### Lattice parameter b and maximum atomic spin moment of crystals of space group P2_12_12_1 that contain oxygen, calculated values

The following table gives the lattice parameter b and maximum atomic spin moment for 8 crystals of space group P2_12_12_1 that contain oxygen. These values come from PBE+U calculations carried out in VASP 6.6.1. Mean atomic masses are obtained from the formula and are not results of the calculations.

```
crystal    b (Å)  mean atomic mass (u)  max. spin moment of an atom (μB)
CaVTlO4     7.72                 51.34                              0.00
KSrVO4      7.57                 34.52                              0.00
RbSrVO4     7.71                 41.15                              0.00
CsSrVO4     8.12                 47.92                              0.00
NaLiNi2O3   6.12                 27.90                              1.75
CaCrRhO4    6.24                 37.00                              2.25
CaScMnO4    6.69                 29.14                              3.85
Na2MnFeO3   6.45                 29.25                              4.51
```

Where the maximum atomic spin moment is larger, the lattice parameter b is usually smaller. The trend does not hold for CaScMnO4 and NaLiNi2O3. Although the maximum atomic spin moment of CaScMnO4 is larger (3.85 μB compared with 1.75 μB), its lattice parameter b is larger, at 6.69 Å against 6.12 Å. Crystals that contain vanadium, 4 in number, have a mean maximum atomic spin moment of 0.00 μB, whereas the others have one of 3.09 μB.